**Crystals of space group C222 that contain phosphorus: minimum direct gap, effective hole mass and lattice parameter a**

Calculations with PBEsol in Quantum ESPRESSO 7.5 give the minimum direct gap, effective hole mass and lattice parameter a of the 6 crystals of space group C222 that contain phosphorus shown in the table.

```
crystal       minimum direct gap (eV)  hole mass (mₑ)   a (Å)
In6AsP5                         0.386           0.082  5.9101
Sc4Cu2AsPSe4                    0.481           0.893  5.8538
Al4Cu2AsPSe4                    0.770           0.354  5.5389
Al6AsP5                         1.398           0.321  5.5029
Ga6AsP5                         1.392           0.187  5.4725
AlGa5P6                         1.501           0.230  5.4424
```

Crystals with a larger lattice parameter a tend to have a smaller minimum direct gap. An exception: Al6AsP5 has a larger lattice parameter a than Ga6AsP5 (5.5029 Å and 5.4725 Å), but the minimum direct gap of Al6AsP5, 1.398 eV, is larger than that of Ga6AsP5, 1.392 eV. At one end of the lattice parameter a range stands In6AsP5 with 5.9101 Å. At the other end stands AlGa5P6 with 5.4424 Å.